## Effective electron mass, elastic constant C11 and transverse speed of sound of crystals that contain oxygen

For 8 crystals that contain oxygen, we collect here the effective electron mass, elastic constant C11 and transverse speed of sound as obtained from r2SCAN calculations carried out in the unnamed code.

```
crystal      structure  electron mass (mₑ)  C11 (GPa)  transverse speed of sound (km/s)
LuNbGe2O8        I-4m2               2.125      364.9                             3.723
ScSbO4             I-4               1.295       23.2                             1.497
BeSeO4             I-4               0.733       75.5                             2.982
Rb2KTa2NbO9       P3m1               0.658      249.2                             2.190
Al3BiO6             R3               0.626      377.7                             3.960
ScGa3O6             R3               0.336      374.8                             4.008
ScAlBi2O6        P-6m2               0.317      195.9                             2.619
Ba8As4H2O       I4/mmm               0.286       70.2                             2.003
```

The transverse speed of sound ranges from 1.497 km/s for ScSbO4 to 4.008 km/s for ScGa3O6. On the whole, the transverse speed of sound is higher where the elastic constant C11 is higher, although the trend is not strict. An example of an exception is provided by Rb2KTa2NbO9 and BeSeO4. The elastic constant C11 is higher for Rb2KTa2NbO9 (249.2 GPa) than for BeSeO4 (75.5 GPa), but the transverse speed of sound is lower for Rb2KTa2NbO9, at 2.190 km/s against 2.982 km/s.